Table of maximum atomic spin moment and density of states near the Fermi level for crystals that contain iron

Values of maximum atomic spin moment and density of states near the Fermi level for 15 crystals that contain iron. They were calculated in VASP with RPBE.

```
crystal    structure  max. spin moment of an atom (μB)  DOS within 0.2 eV of the Fermi level (states/eV per atom)
SrFeCO2       P4/mmm                             2.268                                                       0.34
Ti2FeRuO6         R3                             3.554                                                       0.38
MnFeB2        Pmc2_1                             1.932                                                       0.51
FeMoB2        Pmc2_1                             1.648                                                       0.58
FeRuBi2O6         R3                             3.735                                                       0.75
CrFeB2        Pmc2_1                             1.657                                                       0.76
Fe2Co3Pd3      P-4m2                             3.109                                                       0.78
Fe2Co3Ni3      P-4m2                             2.811                                                       0.79
Fe2Co3Pt3      P-4m2                             3.059                                                       0.81
FeSi        P6_3/mmc                             1.752                                                       1.00
MnFe3         P4/mmm                             2.199                                                       1.10
FeNi2Pt         P3m1                             2.834                                                       1.22
FeNi4Ru3        R-3m                             2.707                                                       1.44
FeNi2Rh         P3m1                             2.789                                                       1.46
FeSi       rock salt                             1.600                                                       1.50
```

Density of states near the Fermi level ranges from 0.34 states/eV per atom for SrFeCO2 to 1.50 states/eV per atom for FeSi (rock salt). The density of states near the Fermi level does not follow the maximum atomic spin moment in any clear way in these data. The mean density of states near the Fermi level is 0.49 states/eV per atom over the 3 crystals that contain oxygen. Over the others it is 1.00 states/eV per atom.